Listed here are the change in volume per atom and gap between filled and empty levels of 11 antimony-doped crystals, each value calculated with HISS in the unnamed code.

| crystal | crystal structure | defect | change in volume (%) | gap between filled and empty levels (eV) |
|---|---|---|---|---|
| Ca3Zn2Cu2P4 | P-3m1 | Sb-doped, cell of 33 atoms | 2.73 | 0.823 |
| Cu3PSe4 | I-42m | Sb-doped, cell of 40 atoms | 1.99 | 1.573 |
| AlN | wurtzite | Sb-doped, cell of 72 atoms | 1.64 | 3.695 |
| SrAgBiSe3 | P2_1/m | Sb-doped, cell of 24 atoms | 0.17 | 1.721 |
| Y2Si2O7 | P2_1/m | Sb-doped, cell of 44 atoms | 1.57 | 2.646 |
| GaN | wurtzite | Sb-doped, cell of 36 atoms | 2.94 | 2.772 |
| InGaZnO4 | R3m | Sb-doped, cell of 28 atoms | 1.98 | 2.209 |
| BeAg2SiS4 | I-4 | Sb-doped, cell of 40 atoms | 2.72 | 0.958 |
| Bi2SeO2 | I4/mmm | Sb-doped, cell of 45 atoms | 0.95 | 1.754 |
| La2MgGeO6 | R-3 | Sb-doped, cell of 70 atoms | 2.23 | 1.772 |
| CuInS2 | I-42d | Sb-doped, cell of 32 atoms | 1.36 | 1.343 |

The change in volume per atom and the gap between filled and empty levels do not appear to be related in any clear way here.